The table gives work function, density of states near the Fermi level and mean nearest-neighbour distance for 13 films with (100) faces, calculated with r2SCAN in the unnamed code.

| crystal | crystal structure | film | work function (eV) | DOS within 0.2 eV of the Fermi level (states/eV per atom) | mean nearest-neighbour distance (Å) |
|---|---|---|---|---|---|
| TlCu2Se2(100) | I4/mmm | 7.6 Å | 5.172 | 0.50 | 2.5459 |
| Ni3SiGe2(100) | – | 8 Å, Si at the surface | 4.870 | 0.47 | 2.3028 |
| Rh2Ru5(100) | C2/m | 4.4 Å | 4.693 | 1.48 | 2.5009 |
| Al2InPd6Sb3(100) | – | 8 Å, Al at the surface | 4.647 | 0.38 | 2.6361 |
| TiTaSi4(100) | Amm2 | 8.8 Å | 4.645 | 0.45 | 2.4699 |
| W2MoSi6(100) | C2/m | 7.8 Å | 4.578 | 0.48 | 2.5208 |
| TiAl2(100) | Cmmm | 3.9 Å | 4.230 | 0.68 | 2.7643 |
| Al4In8Cu3Ag3(100) | – | 10 Å, Al at the surface | 4.209 | 0.28 | 2.6446 |
| Ca5Co6Ni4Si10(100) | – | 10 Å, Ni at the surface | 4.072 | 0.56 | 2.3735 |
| ZrHfTi2Si4(100) | – | 10 Å, Hf at the surface | 3.716 | 0.53 | 2.5511 |
| V8Au(100) | I4/mmm | 4.4 Å | 3.710 | 1.11 | 2.4413 |
| HfTi3B2C2(100) | – | 9 Å, Hf at the surface | 3.233 | 0.36 | 2.0188 |
| La2InNi2(100) | P4/mbm | 11.3 Å | 2.562 | 0.77 | 2.6842 |

- No clear link between mean nearest-neighbour distance and density of states near the Fermi level appears here.
- For TiTaSi4(100) and V8Au(100) the mean nearest-neighbour distances are nearly equal, 2.4699 Å and 2.4413 Å, while the densities of states near the Fermi level differ clearly, 0.45 states/eV per atom and 1.11 states/eV per atom.
- TiAl2(100) has the largest mean nearest-neighbour distance in the table, 2.7643 Å. The smallest belongs to HfTi3B2C2(100), with 2.0188 Å.